Calculated degree of spin polarisation near the Fermi level and maximum atomic spin moment of crystals of space group C2/m that contain copper

The table lists the degree of spin polarisation near the Fermi level and maximum atomic spin moment of 6 crystals of space group C2/m that contain copper, calculated with PBE in FLEUR. Each structure was first relaxed with PBEsol. No calculation is needed for the mean atomic mass: the formula gives it.

| crystal | degree of spin polarisation (%) | mean atomic mass (u) | max. spin moment of an atom (μB) |
|---|---|---|---|
| Co3Cu2 | 67.91 | 60.8 | 1.64 |
| CoCu4 | 53.32 | 62.6 | 1.43 |
| Co2Cu2Ag | 66.66 | 70.6 | 1.67 |
| Co2Cu | 63.41 | 60.5 | 1.61 |
| CoNi2Cu | 66.63 | 60.0 | 1.70 |
| CoCu3 | 55.33 | 62.4 | 1.43 |

In most pairs of crystals, the one with the higher degree of spin polarisation near the Fermi level also has the larger maximum atomic spin moment. Co3Cu2 goes against this: its degree of spin polarisation near the Fermi level is higher than that of CoNi2Cu (67.91 % against 66.63 %), yet its maximum atomic spin moment is smaller (1.64 μB against 1.70 μB).